### Computed density and elastic constant C12 of crystals that contain nitrogen

For 8 crystals that contain nitrogen, the density and elastic constant C12 given here come from PET-OMat-S calculations run in UPET 0.3.1.

```
crystal     structure  density (g/cm³)  C12 (GPa)
Ca6AsPN2       P4/mmm              2.9       21.4
MgSi2GeN4         I-4              3.7      101.7
Al2GaN3         I-4m2              4.2       41.2
Al5Ga5C6N2       P3m1              4.5      102.3
RbInCuN2        P-4m2              4.8       75.5
Co2BrN           P3m1              6.2       74.9
ZrNb2Mo3N6       P3m1              8.3      287.6
TiTa2Nb2N5        R3m             10.3      164.5
```

A higher elastic constant C12 generally goes with a higher density across these crystals. Compare MgSi2GeN4 with Co2BrN: the elastic constant C12 is 101.7 GPa against 74.9 GPa, while the density is 3.7 g/cm³ against 6.2 g/cm³, so the density of MgSi2GeN4 is lower despite its higher elastic constant C12. Among these crystals, the highest elastic constant C12 belongs to ZrNb2Mo3N6 and the lowest elastic constant C12 to Ca6AsPN2.